MACE calculations with MACE-MPA-0 gave the mean nearest-neighbour distances of the 18 crystals of space group Cm that contain oxygen in the table. The mean atomic mass is given by the formula rather than calculated.

```
crystal,mean nearest-neighbour distance (Å),mean atomic mass (u)
Mg2Zn2CdO5,2.0137,37
AlBiO3,1.9667,57
K2TaNbO6,2.1045,45
La5ScO9,2.2750,59
Zn2Al3GaO8,1.9207,29
MgTi2ZnO6,1.8716,28
AlGaCd3SnO8,2.0215,49
Al3InO6,1.8537,29
CaZnO2,2.0544,34
Y2ZrHfO7,2.0754,51
Y2HfSiO7,1.8640,45
MnFeAs2O6,1.8751,36
Mg5ZnAl3GaO12,1.9457,24
Mg2ZrHf2TiO10,1.9963,44
Be5CdO6,1.6812,21
HfTiV2O8,1.8783,38
Mg2ZnCd5O8,2.0651,50
MgSnO3,2.0310,38
```

The mean nearest-neighbour distance ranges from 1.6812 Å for Be5CdO6 to 2.2750 Å for La5ScO9. On the whole, the mean atomic mass is higher for crystals whose mean nearest-neighbour distance is larger. Not every pair fits. Although the mean nearest-neighbour distance of CaZnO2 is larger than that of Y2HfSiO7 (2.0544 Å, 1.8640 Å), its mean atomic mass, 34 u, is lower than the 45 u of Y2HfSiO7.